The table below gives the effective hole mass and volume per atom of 6 crystals of space group Pm-3m, all calculated with r2SCAN+rVV10 in VASP 6.6.1.

```
crystal  hole mass (mₑ)  volume per atom (Å³)
Ca3BiN             0.16                  23.3
Ca3SbN             0.21                  22.7
Ca3PN              0.29                  20.7
ZrHf3O8            0.71                  10.7
Hf3SnO8            0.90                  10.7
Hf3TiO8            0.67                  10.3
```

Hf3SnO8 has the largest effective hole mass in the table (0.90 mₑ). The smallest effective hole mass belongs to Ca3BiN (0.16 mₑ). Crystals with a larger effective hole mass mostly have a smaller volume per atom, though not without exceptions. Hf3SnO8 and Hf3TiO8 go against this. The effective hole mass of Hf3SnO8 is larger (0.90 mₑ against 0.67 mₑ), but its volume per atom is larger (10.7 Å³ against 10.3 Å³). The 3 crystals that contain calcium have a mean effective hole mass of 0.22 mₑ. For the others the mean is 0.76 mₑ.